So we have 16 selenium vacancies in crystals that contain sulfur. For each, the table shows the outward shift of the neighbours, maximum shift of a host atom, defect formation energy and gap between filled and empty levels, calculated with rev-vdW-DF2. The code was VASP.

| crystal | crystal structure | defect | mean outward shift of neighbours (Å) | max. shift of a host atom (Å) | defect formation energy (eV) | gap between filled and empty levels (eV) |
|---|---|---|---|---|---|---|
| GeSnSe2S2 | C2/m | Se vacancy, cell of 35 atoms | 0.24 | 0.351 | 0.993 | 0.00 |
| Mo2Te2SeS | P3m1 | Se vacancy (site 1 of 2), cell of 35 atoms | 0.05 | 0.107 | 3.259 | 0.00 |
| TiSnSe2S2 | P3m1 | Se vacancy (next to 3 Ti), cell of 23 atoms | 0.24 | 0.261 | 2.137 | 0.00 |
| Mo2Se3S | P3m1 | Se vacancy (site 3 of 3), cell of 23 atoms | −0.04 | 0.046 | 2.962 | 0.04 |
| PtSnSe2S2 | P2/m | Se vacancy, cell of 23 atoms | 0.07 | 0.235 | 1.887 | 0.12 |
| CdPbSeS | R3m | Se vacancy, cell of 27 atoms | −0.03 | 0.242 | 2.185 | 0.13 |
| MoSeS | P-6m2 | Se vacancy, cell of 23 atoms | −0.05 | 0.064 | 2.724 | 0.35 |
| WMoSe2S2 | P-6m2 | Se vacancy, cell of 23 atoms | −0.05 | 0.064 | 2.719 | 0.37 |
| ZnSnSeS | R3m | Se vacancy, cell of 27 atoms | −0.24 | 0.288 | 1.907 | 0.42 |
| W2TeSe2S | P3m1 | Se vacancy (site 1 of 2), cell of 23 atoms | −0.12 | 0.146 | 2.978 | 0.48 |
| WMoSeS3 | R3m | Se vacancy, cell of 23 atoms | −0.08 | 0.086 | 2.621 | 0.49 |
| WMo3Se4S4 | Pm | Se vacancy (site 4 of 4), cell of 23 atoms | −0.06 | 0.089 | 2.728 | 0.51 |
| Sn2SeS3 | Cm | Se vacancy (site 2 of 2), cell of 23 atoms | 0.01 | 0.666 | 1.280 | 0.53 |
| WMoSe3S | P3m1 | Se vacancy (site 2 of 3), cell of 23 atoms | −0.08 | 0.100 | 2.927 | 0.62 |
| W2Se3S | Pmn2_1 | Se vacancy (site 2 of 3), cell of 23 atoms | −0.08 | 0.137 | 2.893 | 0.63 |
| WSeS | P-6m2 | Se vacancy, cell of 23 atoms | −0.08 | 0.102 | 2.720 | 0.72 |

Now compare the outward shift of the neighbours with the gap between filled and empty levels. A larger outward shift of the neighbours mostly comes with a smaller gap between filled and empty levels. But look at the Se vacancy in Sn2SeS3 and the Se vacancy in ZnSnSeS. The Se vacancy in Sn2SeS3 has the larger outward shift of the neighbours, 0.01 Å against −0.24 Å. Yet its gap between filled and empty levels is larger: 0.53 eV against 0.42 eV. Average the gap between filled and empty levels over the 7 crystals that contain tungsten. You get 0.55 eV. Over the rest, 0.18 eV. We treat neutral defects only. Atoms are exchanged with the pure elements when we compute the energies.